With AM05 in SIESTA 5.4.2, we calculate the density of states near the Fermi level, maximum atomic spin moment and mean nearest-neighbour distance of 9 single layers and list them below.

```
crystal     DOS within 0.2 eV of the Fermi level (states/eV per atom)  max. spin moment of an atom (μB)  mean nearest-neighbour distance (Å)
MnCrS2Br2                                                         0.4                               3.6                                 2.41
FeCl2                                                             0.8                               3.5                                 2.44
FeClO                                                             1.0                               3.4                                 2.04
Mn2GeO2                                                           0.5                               2.8                                 1.89
CrCoS2Br2                                                         0.3                               2.7                                 2.33
CrNiS2Br2                                                         0.5                               2.7                                 2.34
VClO                                                              0.9                               1.9                                 2.09
CoRuCl6                                                           0.9                               0.5                                 2.25
HfMoTe2Se2                                                        0.6                               0.0                                 2.64
```

MnCrS2Br2 has the largest maximum atomic spin moment in the table, 3.6 μB, and HfMoTe2Se2 has the smallest maximum atomic spin moment, 0.0 μB. Across the table, the maximum atomic spin moment and the density of states near the Fermi level vary without a clear pattern between them.